Table entries give the elastic constant C33 and minimum optical phonon frequency for 15 crystals of three elements. These values come from PBEsol calculations carried out in the unnamed plane-wave code. The mean atomic mass is determined by the formula and does not depend on the calculations.

| crystal | structure | mean atomic mass (u) | C33 (GPa) | min. optical phonon at Γ (cm⁻¹) |
|---|---|---|---|---|
| Al4Ni5Cu | P4/mmm | 46.49 | 234.3 | 96.87 |
| Cd4SeS3 | P3m1 | 78.10 | 92.5 | 19.00 |
| NbSiC2 | R3m | 36.25 | 386.1 | 137.19 |
| Hf2Al3Pd | R-3m | 90.72 | 271.4 | 107.26 |
| GaRh5P | P4/mmm | 87.89 | 345.4 | 97.86 |
| TaCo2Ru | P4/mmm | 99.97 | 412.1 | 141.86 |
| LuCuO2 | R-3m | 67.63 | 320.9 | 109.87 |
| Ti3AlN4 | R-3m | 28.33 | 549.2 | 179.31 |
| TaNbSi | P3m1 | 100.65 | 269.9 | 138.49 |
| Nb2Fe3Mo | R-3m | 74.88 | 421.8 | 99.71 |
| Sc3AuRu2 | P4/mmm | 89.00 | 200.8 | 80.57 |
| In2CuAu | P-3m1 | 122.54 | 146.7 | 95.83 |
| TiCuRu2 | P4/mmm | 78.39 | 266.6 | 65.33 |
| SrCuN | P6_3/mmc | 55.06 | 146.5 | 102.45 |
| ZrMo3N4 | P-3m1 | 54.39 | 760.3 | 137.50 |

The minimum optical phonon frequency ranges from 19.00 cm⁻¹ for Cd4SeS3 to 179.31 cm⁻¹ for Ti3AlN4. Where the elastic constant C33 is higher, the minimum optical phonon frequency is mostly higher too. The tendency does not hold for Nb2Fe3Mo and TaNbSi. Of the two, Nb2Fe3Mo has the higher elastic constant C33, at 421.8 GPa compared with 269.9 GPa. Its minimum optical phonon frequency, however, is lower: 99.71 cm⁻¹ compared with 138.49 cm⁻¹.